Listed here are densities of states near the Fermi level for 13 crystals that contain germanium. The values were obtained from calculations with LDA in Quantum ESPRESSO 7.5. The calculations were performed on structures relaxed in advance with PBEsol. The mean atomic mass is not a calculated result. It follows directly from the chemical formula. Calculations of this kind do not establish that every one of these crystals can be made. Some of them exist only on paper.

```json
[
  {"crystal": "Si5Ge2C3", "structure": "I-4m2", "DOS within 0.2 eV of the Fermi level (states/eV per atom)": 0.22, "mean atomic mass (u)": 32.2},
  {"crystal": "SiGe", "structure": "I-4m2", "DOS within 0.2 eV of the Fermi level (states/eV per atom)": 0.37, "mean atomic mass (u)": 50.4},
  {"crystal": "ZnGeS2", "structure": "R-3m", "DOS within 0.2 eV of the Fermi level (states/eV per atom)": 0.10, "mean atomic mass (u)": 50.5},
  {"crystal": "TiNiSiGe", "structure": "Pm", "DOS within 0.2 eV of the Fermi level (states/eV per atom)": 0.60, "mean atomic mass (u)": 51.8},
  {"crystal": "CoNi3Si2Ge2", "structure": "Pm", "DOS within 0.2 eV of the Fermi level (states/eV per atom)": 0.30, "mean atomic mass (u)": 54.6},
  {"crystal": "Ti2SiGe3", "structure": "C2", "DOS within 0.2 eV of the Fermi level (states/eV per atom)": 0.36, "mean atomic mass (u)": 57.0},
  {"crystal": "ZnGeAsP", "structure": "R3m", "DOS within 0.2 eV of the Fermi level (states/eV per atom)": 0.09, "mean atomic mass (u)": 61.0},
  {"crystal": "CaGe2", "structure": "P6/mmm", "DOS within 0.2 eV of the Fermi level (states/eV per atom)": 0.39, "mean atomic mass (u)": 61.8},
  {"crystal": "Ge5C", "structure": "P3m1", "DOS within 0.2 eV of the Fermi level (states/eV per atom)": 0.10, "mean atomic mass (u)": 62.5},
  {"crystal": "TiGe2", "structure": "Fddd", "DOS within 0.2 eV of the Fermi level (states/eV per atom)": 0.36, "mean atomic mass (u)": 64.4},
  {"crystal": "Ni2PdRuGe4", "structure": "Pm", "DOS within 0.2 eV of the Fermi level (states/eV per atom)": 0.32, "mean atomic mass (u)": 76.9},
  {"crystal": "CoPd5Si2Ge", "structure": "Amm2", "DOS within 0.2 eV of the Fermi level (states/eV per atom)": 0.45, "mean atomic mass (u)": 80.0},
  {"crystal": "HfAgGe", "structure": "I4/mmm", "DOS within 0.2 eV of the Fermi level (states/eV per atom)": 0.26, "mean atomic mass (u)": 119.7}
]
```

The density of states near the Fermi level and the mean atomic mass do not appear to be related in any clear way here.